### Crystals of four elements: formation energy, volume per atom and density

Calculated values of formation energy, volume per atom and density follow for 11 crystals of four elements. Method: PBEsol. Program: the unnamed code. Note on the mass column: it is taken from the formula and was not calculated.

<table>
<tr><th>crystal</th><th>structure</th><th>formation energy (eV/atom)</th><th>mean atomic mass (u)</th><th>volume per atom (Å³)</th><th>density (g/cm³)</th></tr>
<tr><td>In4SbPN2</td><td>Cm</td><td>0.207</td><td>80.00</td><td>21.84</td><td>6.08</td></tr>
<tr><td>Al3In2As3P2</td><td>R3m</td><td>−0.343</td><td>59.73</td><td>23.84</td><td>4.16</td></tr>
<tr><td>Cd3HgTeS3</td><td>Cm</td><td>−0.456</td><td>95.20</td><td>26.97</td><td>5.86</td></tr>
<tr><td>Y2Fe3Ru3Si4</td><td>P2/m</td><td>−0.652</td><td>63.41</td><td>14.66</td><td>7.18</td></tr>
<tr><td>SiPbC2O8</td><td>P3m1</td><td>−0.774</td><td>32.27</td><td>16.94</td><td>3.16</td></tr>
<tr><td>Sr6SiSN2</td><td>P4/mmm</td><td>−0.813</td><td>61.39</td><td>25.73</td><td>3.96</td></tr>
<tr><td>Ti4Ni3IrSi4</td><td>Pm</td><td>−0.939</td><td>56.01</td><td>13.19</td><td>7.05</td></tr>
<tr><td>TiFeCoO5</td><td>Amm2</td><td>−1.829</td><td>30.33</td><td>10.01</td><td>5.03</td></tr>
<tr><td>LaNbPb2O6</td><td>Pmm2</td><td>−2.214</td><td>74.22</td><td>17.21</td><td>7.16</td></tr>
<tr><td>SrCaTi2O6</td><td>R3</td><td>−3.174</td><td>31.94</td><td>12.42</td><td>4.27</td></tr>
<tr><td>NaLaZr2O6</td><td>P4/mmm</td><td>−3.207</td><td>44.03</td><td>13.73</td><td>5.32</td></tr>
</table>

The trend is positive. Crystals whose mean atomic mass is higher usually show a larger volume per atom. In4SbPN2 and Sr6SiSN2 go against this. In4SbPN2 has the higher mean atomic mass (80.00 u against 61.39 u), yet its volume per atom is smaller: 21.84 Å³ against 25.73 Å³. Cd3HgTeS3 has the largest volume per atom in the table, at 26.97 Å³. TiFeCoO5 has the smallest, at 10.01 Å³.